The band gaps shown here for 10 crystals that contain oxygen were not measured but calculated, with LDA as implemented in GPAW 26.7.0. The calculations used structures that had previously been relaxed with r2SCAN. Values of the mean atomic mass were taken from the chemical formula and did not come from the calculations.

```
crystal    structure  band gap (eV)  mean atomic mass (u)
Ba2ZrHfO6     P4/mmm            3.2                  64.0
AgPO3            R-3            1.1                  37.4
NbO2          rutile            0.0                  41.6
GaCd2AgO4       Aem2            0.0                  58.3
MoPb2O5         C2/m            2.6                  73.8
NaLaTi2O6     P4/mmm            1.9                  35.4
NbO2            Pbca            0.0                  41.6
ZnAlInO4        Imma            2.1                  38.7
ScGaO3      P6_3/mmc            2.7                  32.5
Ba2PdO3         Immm            0.0                  71.5
```

Within this set of crystals, the mean atomic mass and the band gap showed no clear connection.